This entry gives the calculated density of states near the Fermi level, substitution energy and change in volume per atom for 11 germanium-doped crystals, obtained with r2SCAN in the unnamed plane-wave code.

```
crystal    crystal structure                      defect  DOS within 0.4 eV of the Fermi level (states/eV per atom)  substitution energy (eV)  change in volume (%)
Ca3TiBi2C              P-6m2  Ge-doped, cell of 28 atoms                                                      0.568                      0.48                -1.400
Fe                       fcc  Ge-doped, cell of 27 atoms                                                      0.818                     -0.45                -0.577
Ti2GaN              P6_3/mmc  Ge-doped, cell of 32 atoms                                                      0.419                      0.01                -0.268
NbAlCo2              Heusler  Ge-doped, cell of 32 atoms                                                      0.199                      0.58                 0.051
NbN                  WC type  Ge-doped, cell of 36 atoms                                                      0.228                      5.10                 0.195
AlPd               CsCl type  Ge-doped, cell of 32 atoms                                                      0.322                      1.68                 0.359
Co4NiSi10               R-3m  Ge-doped, cell of 45 atoms                                                      0.257                      0.69                 0.505
FeNi3             Cu3Au type  Ge-doped, cell of 32 atoms                                                      0.671                      0.23                 0.996
Co                       hcp  Ge-doped, cell of 36 atoms                                                      0.832                     -0.02                 1.087
NbReSi                 P-62m  Ge-doped, cell of 27 atoms                                                      0.445                      1.10                 1.388
AlGaPN                   R3m  Ge-doped, cell of 28 atoms                                                      0.098                      1.51                 1.971
```

Of all entries, Ge-doped NbN has the highest substitution energy (5.10 eV) and Ge-doped Fe the lowest substitution energy (-0.45 eV). As a rule, the density of states near the Fermi level is lower where the substitution energy is higher, with some exceptions. Ge-doped AlPd runs against this trend. Its substitution energy is higher than that of Ge-doped NbAlCo2 (1.68 eV against 0.58 eV), yet its density of states near the Fermi level is higher (0.322 states/eV per atom against 0.199 states/eV per atom). Another exception appears with Ge-doped Ti2GaN and Ge-doped Ca3TiBi2C. Although Ge-doped Ca3TiBi2C has the higher substitution energy, 0.48 eV compared with 0.01 eV for Ge-doped Ti2GaN, its density of states near the Fermi level of 0.568 states/eV per atom is higher than that of Ge-doped Ti2GaN, which is 0.419 states/eV per atom. The 3 crystals that contain niobium have a mean substitution energy of 2.26 eV, the others a mean of 0.52 eV. These energies describe neutral defects. The pure elements serve as the source and sink for exchanged atoms.